In VASP, we ran PBE+rVV10L calculations on 8 crystals that contain sulfur. The table holds the resulting net spin moments per atom. The structures used here come from an earlier relaxation with PBE+D3(BJ), not with the method of the present calculations. The mean atomic mass follows from the formula of each crystal, so it is not a calculated result.

```
crystal           net moment per atom (μB)  mean atomic mass (u)
V2ReWS8 (P-6m2)                       0.12                    61
Ti2ReWS8 (P-6m2)                      0.04                    60
VSnS4 (P-3m1)                         0.17                    50
VW3SeS7 (P3m1)                        0.06                    75
VSnSeS3 (P3m1)                        0.17                    57
TaReSeS3 (P3m1)                       0.05                    90
MgTiP2S6 (C2)                         0.17                    33
ReTeS (P-6m2)                         0.07                   115
```

- On the whole, the mean atomic mass falls as the net spin moment per atom rises: where the net spin moment per atom is larger, the mean atomic mass is mostly lower.
- One exception is ReTeS, whose net spin moment per atom of 0.07 μB is larger than the 0.04 μB of Ti2ReWS8, whilst its mean atomic mass, 115 u, is higher than 60 u.
- Among the crystals in the table, 4 contain rhenium. Their mean net spin moment per atom is 0.07 μB, compared with 0.14 μB for all others.